Table of density and volume per atom for crystals of space group R-3m that contain nitrogen

The data cover 12 crystals of space group R-3m that contain nitrogen. Their density and volume per atom were computed in VASP 6.6.1 at the PBEsol level. The column with the mean atomic mass comes from the formula alone.

| crystal | density (g/cm³) | volume per atom (Å³) | mean atomic mass (u) |
|---|---|---|---|
| W3N2 | 17.130 | 11.24 | 115.91 |
| Ta4CN3 | 15.145 | 10.66 | 97.23 |
| Hf5NO4 | 14.062 | 11.46 | 97.05 |
| HfTa2Nb2N5 | 12.420 | 10.65 | 79.62 |
| Mn3PtN | 11.287 | 11.00 | 74.78 |
| HfNb3N4 | 9.963 | 10.69 | 64.15 |
| HfTiN2 | 10.176 | 10.38 | 63.59 |
| HfTiCN | 9.753 | 10.74 | 63.09 |
| Zr2NO | 7.455 | 11.83 | 53.11 |
| Y4GaN5 | 6.185 | 13.30 | 49.54 |
| VMoN2 | 7.908 | 9.18 | 43.73 |
| Sc5Al3N8 | 4.286 | 10.12 | 26.11 |

The mean atomic mass and the volume per atom show no clear relation in this table.